Calculations with PBE in VASP 6.6.1 gave the lattice parameter c and density shown here. The table contains 8 crystals of space group P422 that contain sulfur.

```
crystal    c (Å)  density (g/cm³)
CaAl4PbS8  5.946              3.2
ZrVS8      6.327              3.5
TaSbS8     7.052              4.2
HfWS8      6.265              5.3
TaSnS8     7.205              4.1
TaNbS8     6.196              4.6
TaVS8      6.096              4.4
ZrWS8      6.290              4.6
```

TaSnS8 has the largest lattice parameter c, with 7.205 Å. CaAl4PbS8 has the smallest, with 5.946 Å. The density and the lattice parameter c show no clear relation in this table.